Here are 7 crystals of space group R3m. For each one we give the effective hole mass, band gap and effective electron mass, calculated with PBE in SIESTA.

```
crystal    hole mass (mₑ)  band gap (eV)  electron mass (mₑ)
HfSi6C7               0.9            1.0               1.006
YSc3InN5              0.4            0.5               0.351
ZrSi4GeN8             0.7            1.2               0.330
Si7GeC8               0.6            1.1               0.307
Mg5SeS4               0.7            2.6               0.236
ScZn3GaO6             0.9            1.3               0.225
MgCd4S5               0.4            1.5               0.156
```

Crystals with a larger effective electron mass tend to have a smaller band gap. HfSi6C7 and YSc3InN5 break the pattern. HfSi6C7 has the larger effective electron mass, at 1.006 mₑ against 0.351 mₑ. Its band gap, 1.0 eV, is larger than the 0.5 eV of YSc3InN5.